### Table of density and lattice parameter a: crystals of space group Pmm2

Values: density and lattice parameter a of 8 crystals of space group Pmm2, obtained from WC calculations run in Quantum ESPRESSO 7.5. Unlike the other columns, the mean atomic mass is fixed by the formula.

```
crystal,density (g/cm³),mean atomic mass (u),a (Å)
AlGaAsP,3.910,51,3.93
GaBAsP,4.654,47,3.53
GaInAsP,5.031,73,4.05
CaTi2PbO6,5.771,44,3.76
ScAgTeS,5.806,78,4.20
YAgTeS,6.007,89,4.34
CaZr2PbO6,6.130,53,4.06
NbCrN2,7.676,43,2.74
```

Of all entries, YAgTeS has the largest lattice parameter a, at 4.34 Å, while NbCrN2 has the smallest, at 2.74 Å. The lattice parameter a mostly rises with the mean atomic mass: a higher mean atomic mass tends to come with a larger lattice parameter a. Compare GaBAsP and CaTi2PbO6: the mean atomic mass is 47 u against 44 u, so higher for GaBAsP, but the lattice parameter a of GaBAsP, 3.53 Å, is smaller than the 3.76 Å of CaTi2PbO6.